### The elastic constant C12, mean nearest-neighbour distance and Debye temperature of crystals that contain iron from calculation

Every value in the table below is a calculated one: the unnamed code was used with PBE to obtain the elastic constant C12, mean nearest-neighbour distance and Debye temperature of 6 crystals that contain iron.

```json
[
  {"crystal": "Ti4CrFe2Ni (R3m)", "C12 (GPa)": 126.55, "mean nearest-neighbour distance (Å)": 2.54, "elastic Debye temperature (K)": 470.79},
  {"crystal": "FeHgPt2 (P4/mmm)", "C12 (GPa)": 101.62, "mean nearest-neighbour distance (Å)": 2.71, "elastic Debye temperature (K)": 210.82},
  {"crystal": "MnFe6Co (P4/mmm)", "C12 (GPa)": 150.66, "mean nearest-neighbour distance (Å)": 2.45, "elastic Debye temperature (K)": 502.93},
  {"crystal": "FeCo3 (Cu3Au type)", "C12 (GPa)": 170.17, "mean nearest-neighbour distance (Å)": 2.51, "elastic Debye temperature (K)": 470.41},
  {"crystal": "YFeO3 (cubic perovskite)", "C12 (GPa)": 124.66, "mean nearest-neighbour distance (Å)": 2.04, "elastic Debye temperature (K)": 520.62},
  {"crystal": "MnFePd6 (Fm-3m)", "C12 (GPa)": 137.78, "mean nearest-neighbour distance (Å)": 2.76, "elastic Debye temperature (K)": 330.41}
]
```

Of all the crystals in the table, MnFePd6 has the largest mean nearest-neighbour distance, at 2.76 Å, and YFeO3 the smallest mean nearest-neighbour distance, at 2.04 Å. The mean nearest-neighbour distance runs against the Debye temperature here. In most pairs of crystals, the one with the higher Debye temperature has the smaller mean nearest-neighbour distance. Not every pair follows this pattern. Compare Ti4CrFe2Ni and FeCo3: Ti4CrFe2Ni has the higher Debye temperature, 470.79 K to 470.41 K, and still its mean nearest-neighbour distance, 2.54 Å, is larger than the 2.51 Å of FeCo3.